A comparison of formation energy, minimum optical phonon frequency, volume per atom and maximum zone-centre phonon frequency without LO shift in crystals that contain zirconium

The table gives calculated values of the formation energy, minimum optical phonon frequency, volume per atom and maximum zone-centre phonon frequency without LO shift for 13 crystals that contain zirconium. The calculations were done in SevenNet 0.13.0 with SevenNet-l3i5.

| crystal | formation energy (eV/atom) | min. optical phonon at Γ (cm⁻¹) | volume per atom (Å³) | max. phonon at Γ, no LO shift (cm⁻¹) |
|---|---|---|---|---|
| CaZrAl2O6 (R32) | -3.03 | -186.20 | 10.1 | 746.7 |
| Zr2GeO6 (Immm) | -2.49 | -244.17 | 10.8 | 643.5 |
| Zr2SiGeO8 (Cmm2) | -2.58 | 100.97 | 11.0 | 805.7 |
| ZrHfCrN3 (Imm2) | -1.28 | 101.96 | 11.1 | 746.2 |
| Zr2HfVN4 (Pmm2) | -1.51 | 104.15 | 11.4 | 528.8 |
| ZrHfNbN3 (I4mm) | -1.51 | 102.18 | 11.7 | 532.6 |
| ZrSn2Pb3O9 (Pmm2) | -1.72 | -57.96 | 14.6 | 668.9 |
| ZrHfN (Cmmm) | -1.27 | 38.28 | 16.0 | 473.2 |
| Sr4ZrO6 (R-3c) | -2.90 | 67.06 | 16.3 | 591.9 |
| KZr2AlO6 (Amm2) | -2.79 | 75.59 | 18.9 | 838.6 |
| Zr3As4 (I-43d) | -0.92 | 56.37 | 19.5 | 227.7 |
| Zr2HfTaMo2 (Imm2) | 0.10 | 81.41 | 19.6 | 305.4 |
| Sr2Zr2Se5S (Amm2) | -1.50 | -74.00 | 27.7 | 344.9 |

The formation energy and the maximum zone-centre phonon frequency without LO shift tend to move in opposite directions, so a higher formation energy usually comes with a lower maximum zone-centre phonon frequency without LO shift. ZrHfCrN3 departs from this tendency: its formation energy is higher than that of Sr4ZrO6 (-1.28 eV/atom against -2.90 eV/atom), yet its maximum zone-centre phonon frequency without LO shift is higher (746.2 cm⁻¹ against 591.9 cm⁻¹). A further exception is KZr2AlO6. Its formation energy is higher than that of CaZrAl2O6 (-2.79 eV/atom compared with -3.03 eV/atom), yet its maximum zone-centre phonon frequency without LO shift (838.6 cm⁻¹) is higher than that of CaZrAl2O6 (746.7 cm⁻¹).

Some of the phonon frequencies in the table are listed as negative numbers. These represent imaginary frequencies, and they show that the structure is not stable in the form given here.